The band gaps given here for 16 crystals of space group Pmm2 were obtained by calculation, using PBE0@PBE as implemented in GPAW. Before these calculations, all structures were relaxed with a different method, PBEsol. Unlike the other columns, the mean atomic mass was not calculated but taken from the formula of each crystal.

| crystal | band gap (eV) | mean atomic mass (u) |
|---|---|---|
| SrCaHf2O6 | 6.5 | 58.07 |
| BaZr2PbO6 | 5.6 | 62.30 |
| Sr2LaNbO6 | 4.7 | 50.30 |
| Rb2TaNbO6 | 4.6 | 54.08 |
| TaNbO5 | 4.5 | 50.55 |
| Ta2O5 | 4.5 | 63.13 |
| Nb2O5 | 4.0 | 37.97 |
| Sr2NbBiO6 | 3.5 | 57.31 |
| Ba2NbBiO6 | 3.3 | 67.25 |
| Ca2NbBiO6 | 3.3 | 47.80 |
| LiInSn2O6 | 3.1 | 45.52 |
| Al5GaAs6 | 2.7 | 54.51 |
| WMoO6 | 2.4 | 46.97 |
| Al3InAs2P2 | 2.4 | 50.94 |
| AlInAsP | 2.4 | 61.92 |
| Ga3InAs2P2 | 2.1 | 66.97 |

Of all crystals in the table, SrCaHf2O6 has the largest band gap (6.5 eV) and Ga3InAs2P2 the smallest (2.1 eV). Comparing the band gap with the mean atomic mass across the table, no clear pattern appears. Along Ca2NbBiO6 3.3 eV, Sr2NbBiO6 3.5 eV, Ba2NbBiO6 3.3 eV, where one element is exchanged for the one below it in the same group, the band gap changes direction along the way. Among the crystals, 4 contain arsenic. Their mean band gap is 2.4 eV, compared with 4.2 eV for the others.